### Band gap and mean nearest-neighbour distance for a set of crystals of space group Cmm2 that contain oxygen

In this exercise we examine 20 crystals of space group Cmm2 that contain oxygen. The table reports their band gap and mean nearest-neighbour distance, each calculated with PBE as implemented in VASP.

| crystal | band gap (eV) | mean nearest-neighbour distance (Å) |
|---|---|---|
| Ta2NbVO8 | 0.0 | 2.011 |
| ZrTi2VO8 | 0.0 | 1.926 |
| Nb2IrWO8 | 0.0 | 2.004 |
| W2SiGeO8 | 0.0 | 1.869 |
| TiNbV2O8 | 0.0 | 1.918 |
| NaRu2BiO6 | 0.0 | 2.041 |
| HfTi2VO8 | 0.0 | 1.932 |
| Ti2VMoO8 | 0.0 | 1.913 |
| TiNbMo2O8 | 0.0 | 1.967 |
| Nb2RuWO8 | 0.2 | 1.999 |
| Cu2Ag2SO | 0.6 | 1.990 |
| CrWO6 | 0.9 | 1.718 |
| SiGe2SnO8 | 1.4 | 1.868 |
| Na2Ag2TeO | 1.5 | 2.208 |
| HfGeSn2O8 | 1.5 | 2.000 |
| ZrGeSn2O8 | 1.6 | 2.002 |
| Zr2TiSiO8 | 2.2 | 1.911 |
| ZrHfGe2O8 | 2.3 | 1.954 |
| ZrHf2TiO8 | 2.5 | 2.034 |
| Hf2SiGeO8 | 2.6 | 1.887 |

Of the crystals in the table, Na2Ag2TeO has the largest mean nearest-neighbour distance, at 2.208 Å, and CrWO6 the smallest, at 1.718 Å. No consistent connection between the mean nearest-neighbour distance and the band gap can be discerned in these data. A comparison of Nb2RuWO8 and ZrGeSn2O8 is instructive. Their mean nearest-neighbour distances nearly coincide, at 1.999 Å and 2.002 Å, while their band gaps are 0.2 eV and 1.6 eV.